Calculations with PBEsol in the unnamed plane-wave code provided the elastic constant C13, bulk modulus and elastic constant C11 of the 10 crystals of space group I-4m2 listed here.

```
crystal    C13 (GPa)  bulk modulus (GPa)  C11 (GPa)
NbWO4          35.67              219.80        752
TiTaNb2C4     117.04              315.66        716
VWC           150.64              249.03        615
Zr2Mo2CN      135.99              183.94        372
ZrHfO4        143.98              186.97        347
CoNiCuMo      195.10              250.31        325
GaIn2As2N      62.31               78.13        132
MgZn4S5        61.52               74.00        124
In3AsP2        49.85               63.06        110
Ga2InSb3       35.97               48.04         86
```

The elastic constant C11 ranges from 86 GPa for Ga2InSb3 to 752 GPa for NbWO4. As a tendency, the elastic constant C11 is higher for the crystals with a higher bulk modulus.

CoNiCuMo and NbWO4 run against this tendency. The bulk modulus is 250.31 GPa for CoNiCuMo and 219.80 GPa for NbWO4, but the elastic constant C11 of CoNiCuMo, 325 GPa, is lower than that of NbWO4, 752 GPa. Of the crystals in the table, 3 contain indium. Their mean elastic constant C11 is 109 GPa, while the others average 464 GPa. The bulk modulus hardly distinguishes VWC from CoNiCuMo, at 249.03 GPa and 250.31 GPa. The elastic constant C11, at 615 GPa and 325 GPa, does.